# Table of bulk modulus, volume per atom and minimum optical phonon frequency for crystals of space group R-3

For 7 crystals of space group R-3, we calculated the bulk modulus, volume per atom and minimum optical phonon frequency with SevenNet-0+D3(BJ) in SevenNet, and the results are collected below.

| crystal | bulk modulus (GPa) | volume per atom (Å³) | min. optical phonon at Γ (cm⁻¹) |
|---|---|---|---|
| Li8GeO6 | 111.42 | 7.94 | 207.9 |
| AlGaIn2O6 | 149.83 | 10.71 | 93.2 |
| LiBiO3 | 71.00 | 12.48 | 86.7 |
| La2YAlO6 | 141.18 | 13.12 | 86.6 |
| La2LuAlO6 | 160.71 | 12.66 | 67.8 |
| La2AlGaO6 | 171.64 | 11.40 | 27.4 |
| Lu4Ti3O12 | 155.75 | 10.94 | 26.1 |

Broadly speaking, crystals whose minimum optical phonon frequency is higher mostly have a lower bulk modulus. Comparing Li8GeO6 and LiBiO3 shows an exception. The minimum optical phonon frequency is higher for Li8GeO6 (207.9 cm⁻¹) than for LiBiO3 (86.7 cm⁻¹). The bulk modulus, however, is higher for Li8GeO6 (111.42 GPa) than for LiBiO3 (71.00 GPa). The bulk modulus is highest for La2AlGaO6 and lowest for LiBiO3, at 171.64 GPa and 71.00 GPa respectively.